## A table of films with (010) faces with their ionisation energy, minimum direct gap and electron affinity

We calculated the ionisation energy, minimum direct gap and electron affinity for 8 films with (010) faces with LAK in VASP. The results are given in the table. The calculations started from structures that had been relaxed with PBE.

<table>
<tr><th>crystal</th><th>crystal structure</th><th>film</th><th>ionisation energy (eV)</th><th>minimum direct gap (eV)</th><th>electron affinity (eV)</th></tr>
<tr><td>LuSc2N3(010)</td><td>Immm</td><td>9.2 Å</td><td>3.626</td><td>0.64</td><td>2.982</td></tr>
<tr><td>CuAgS(010)</td><td>Cmcm</td><td>13.7 Å</td><td>4.893</td><td>0.99</td><td>4.164</td></tr>
<tr><td>YScInN3(010)</td><td>–</td><td>7 Å, Y at the surface</td><td>4.094</td><td>1.92</td><td>2.361</td></tr>
<tr><td>Ta2O5(010)</td><td>Pmmn</td><td>19.7 Å</td><td>5.916</td><td>2.38</td><td>4.328</td></tr>
<tr><td>AlBN2(010)</td><td>Cm</td><td>8.2 Å</td><td>4.963</td><td>2.45</td><td>2.583</td></tr>
<tr><td>K2TaAgS4(010)</td><td>Fddd</td><td>6.8 Å</td><td>5.235</td><td>2.84</td><td>2.420</td></tr>
<tr><td>MgSiN2(010)</td><td>Pna2_1</td><td>6.5 Å</td><td>5.655</td><td>3.46</td><td>2.518</td></tr>
<tr><td>CaMgF4(010)</td><td>Cmmm</td><td>7.1 Å</td><td>9.045</td><td>6.49</td><td>2.583</td></tr>
</table>

Crystals with a larger minimum direct gap mostly had a higher ionisation energy as well, though the tendency was not strict. This did not hold for K2TaAgS4(010) and Ta2O5(010). Although the minimum direct gap was larger for K2TaAgS4(010) (2.84 eV) than for Ta2O5(010) (2.38 eV), the ionisation energy of K2TaAgS4(010) (5.235 eV) was lower than that of Ta2O5(010) (5.916 eV).